Volume per atom, transverse speed of sound and c-axis product of resistivity and mean free path in crystals of space group P4/mmm that contain silicon

This table covers 6 crystals of space group P4/mmm that contain silicon. Its columns give the volume per atom, transverse speed of sound and c-axis product of resistivity and mean free path. The numbers come from r2SCAN calculations run in the unnamed code.

| crystal | volume per atom (Å³) | transverse speed of sound (km/s) | c-axis product of resistivity and mean free path (×10⁻¹⁶ Ω m²) |
|---|---|---|---|
| WMoSi2Ge2 | 14.20 | 4.347 | 47.34 |
| NbWSi4 | 13.98 | 4.772 | 57.26 |
| NiRuSi4 | 13.86 | 3.107 | 18.34 |
| Ru2SiGe | 13.00 | 3.224 | 19.44 |
| VWSi4 | 12.99 | 4.977 | 30.58 |
| AlRu2Si | 12.71 | 4.013 | 10.30 |

The volume per atom and the c-axis product of resistivity and mean free path tend to move together. Where the volume per atom is larger, the c-axis product of resistivity and mean free path is usually larger too. A few crystals may not follow this. Be careful with this trend. For NiRuSi4, the volume per atom is 13.86 Å³ and the c-axis product of resistivity and mean free path is 18.34 ×10⁻¹⁶ Ω m². For VWSi4, the volume per atom is 12.99 Å³ and the c-axis product of resistivity and mean free path is 30.58 ×10⁻¹⁶ Ω m². Here the larger volume per atom comes with a c-axis product of resistivity and mean free path that is smaller.

Take the 3 crystals that contain tungsten. Their volume per atom averages 13.72 Å³. The other crystals average 13.19 Å³. Let us start with the volume per atom. WMoSi2Ge2 has the largest volume per atom in the table, at 14.20 Å³. AlRu2Si has the smallest, at 12.71 Å³.